**Calculated density, effective electron mass and effective hole mass of crystals of three elements**

The table below collects the density, effective electron mass and effective hole mass for 8 crystals of three elements. Every value comes from a PBEsol calculation carried out in the unnamed plane-wave code.

| crystal | structure | density (g/cm³) | electron mass (mₑ) | hole mass (mₑ) |
|---|---|---|---|---|
| LaNbO4 | Pmc2_1 | 6.04 | 1.97 | 1.30 |
| SrTiO3 | P6_3/mmc | 5.01 | 0.62 | 1.47 |
| Sr3CaO4 | Pm-3m | 4.74 | 0.52 | 0.85 |
| HfSiS4 | I4_1/amd | 4.53 | 0.33 | 0.95 |
| Sr4TeS3 | Pm-3m | 4.08 | 0.37 | 0.41 |
| MgZn4S5 | R3m | 3.73 | 0.18 | 0.44 |
| Sc3V3N8 | P-6 | 3.33 | 1.79 | 1.17 |
| Al5InP6 | P31m | 2.85 | 0.33 | 0.39 |

Of all entries, LaNbO4 has the highest density, at 6.04 g/cm³, while Al5InP6 has the lowest density, at 2.85 g/cm³. In general, the effective hole mass follows the density: where the density is higher, the effective hole mass is usually larger too. Set against Sc3V3N8, Sr3CaO4 breaks the pattern: with 4.74 g/cm³ its density is higher than the 3.33 g/cm³ of Sc3V3N8, but with 0.85 mₑ its effective hole mass is smaller than the 1.17 mₑ of Sc3V3N8.